This table collects calculated substitution energy and distance to the site's neighbours for 12 antimony-doped crystals, obtained with HSE06 in the unnamed plane-wave code.

```
crystal,crystal structure,defect,substitution energy (eV),mean distance to neighbours (Å)
Ag4SnBi,F-43m,"Sb-doped, cell of 24 atoms",0.22,3.33
Zr5Ge3,P6_3/mcm,"Sb-doped, cell of 32 atoms",0.31,3.01
Mg3Pb4Se4S3,R3m,"Sb-doped, cell of 42 atoms",2.47,2.98
MgSe,wurtzite,"Sb-doped, cell of 48 atoms",4.31,2.90
V3Ge,Pm-3n,"Sb-doped, cell of 32 atoms",0.35,2.72
CuSn,NiAs type,"Sb-doped, cell of 32 atoms",0.04,2.70
Cu2GeSe2S,Imm2,"Sb-doped, cell of 30 atoms",0.53,2.64
Al4SeC2S,I-4,"Sb-doped, cell of 64 atoms",3.87,2.58
Cu2GeSe3,Imm2,"Sb-doped, cell of 30 atoms",1.76,2.53
CdAg2SiS4,Pmn2_1,"Sb-doped, cell of 32 atoms",2.77,2.48
MgSiN2,Pna2_1,"Sb-doped, cell of 32 atoms",6.86,2.40
Ta2O5,C2/c,"Sb-doped, cell of 28 atoms",5.72,1.98
```

The largest distance to the site's neighbours in the table belongs to Sb-doped Ag4SnBi (3.33 Å), the smallest to Sb-doped Ta2O5 (1.98 Å). Most crystals with a larger distance to the site's neighbours show a lower substitution energy, although the pattern is not strict. Compare Sb-doped MgSe and Sb-doped Cu2GeSe3: the distance to the site's neighbours is 2.90 Å for Sb-doped MgSe and 2.53 Å for Sb-doped Cu2GeSe3, yet the substitution energy of Sb-doped MgSe, 4.31 eV, is higher than that of Sb-doped Cu2GeSe3, 1.76 eV. Each defect is neutral, and its energy is defined by exchange of atoms with the pure elements.